For 18 crystals that contain arsenic, the table gives the band gaps. These are calculated values, obtained with HSEsol in the unnamed code. We did not relax the structures with the same method: that step had already been done with PBE. Unlike the other columns, the mean atomic mass needs no calculation of this kind, since the formula alone fixes it.

```
crystal        structure  mean atomic mass (u)  band gap (eV)
NaMnAsO4            Pnma                  31.0          2.932
Al3AsP2           Cmc2_1                  36.3          2.497
AlAs            wurtzite                  51.0          2.362
Al2AsP                Cm                  40.0          2.054
Al2GaAs3              Cm                  58.1          1.763
Zn2Ge2AsP3            C2                  55.5          1.636
Al3Ga2InAs6           P1                  65.4          1.465
OsAsP             Pmn2_1                  98.7          1.354
ZnGeAsP       I2_12_12_1                  61.0          1.333
GaInAsP       I2_12_12_1                  72.6          0.990
ZrCoAs          P4_2/mmc                  75.0          0.000
Mn3SnAs             R-3m                  71.7          0.000
Cu4Sn4AsP3         P-43m                  74.7          0.000
AlIn4Sb3As2          R3m                 100.1          0.000
InAs         zinc blende                  94.9          0.000
AlFe6AsN2          I-42m                  46.5          0.000
Cd4Cu4AsP3         P-43m                  72.6          0.000
ZrCoAs             P-42m                  75.0          0.000
```

With band gaps of 1.354 eV and 1.333 eV, OsAsP and ZnGeAsP are almost alike in this respect, yet the mean atomic mass is 98.7 u for the one and 61.0 u for the other. As a rule of thumb, a larger band gap goes with a lower mean atomic mass in this table, with some exceptions. OsAsP and Mn3SnAs go against the tendency. Although the band gap of OsAsP is larger (1.354 eV versus 0.000 eV), its mean atomic mass is higher than that of Mn3SnAs (98.7 u versus 71.7 u).